**Computed data for phosphorus-doped crystals that contain boron: change in volume per atom and distance to the site's neighbours**

All values in the table were calculated with PBEsol in Quantum ESPRESSO and give the change in volume per atom and distance to the site's neighbours of 6 phosphorus-doped crystals that contain boron.

| crystal | crystal structure | defect | change in volume (%) | mean distance to neighbours (Å) |
|---|---|---|---|---|
| CrB | Cmcm | P-doped, cell of 24 atoms | 3.357 | 1.96 |
| CrBO3 | R-3c | P-doped, cell of 40 atoms | 3.556 | 1.83 |
| TaGe2B | P3m1 | P-doped, cell of 36 atoms | -0.490 | 2.10 |
| VB2 | P6/mmm | P-doped, cell of 24 atoms | 4.032 | 1.86 |
| TiNbB4 | P6/mmm | P-doped, cell of 24 atoms | 3.387 | 1.90 |
| BN | wurtzite | P-doped, cell of 48 atoms | 3.745 | 1.79 |

Where the change in volume per atom is larger, the distance to the site's neighbours is mostly smaller. Compared with P-doped CrBO3, P-doped VB2 has the larger change in volume per atom (4.032 % against 3.556 %), yet its distance to the site's neighbours is larger, at 1.86 Å against 1.83 Å. The distance to the site's neighbours ranges from 1.79 Å for P-doped BN to 2.10 Å for P-doped TaGe2B.